For each of 8 crystals of space group I-42d, the table gives isotopically pure lattice thermal conductivity at 300 K, band gap and elastic constant C44. These are r2SCAN results obtained with the unnamed code.

```
crystal,"lattice thermal conductivity at 300 K, single isotopes (W/(m K))",band gap (eV),C44 (GPa)
ZnGeAs2,20.42,0.6,57
CdSnAs2,9.29,0.0,35
CdPbAs2,8.73,0.0,29
CdSiAs2,8.11,1.1,48
InCuTe2,7.97,0.4,30
AlCuSe2,5.90,1.5,43
GaAgTe2,1.98,0.7,24
GaAgSe2,0.99,0.8,21
```

Crystals with a higher isotopically pure lattice thermal conductivity at 300 K mostly have a higher elastic constant C44 as well. CdPbAs2 and AlCuSe2 depart from this. The isotopically pure lattice thermal conductivity at 300 K of CdPbAs2 is higher (8.73 W/(m K) against 5.90 W/(m K)), but its elastic constant C44 is lower (29 GPa against 43 GPa). The 4 crystals that contain arsenic have a mean elastic constant C44 of 42 GPa, the others one of 30 GPa.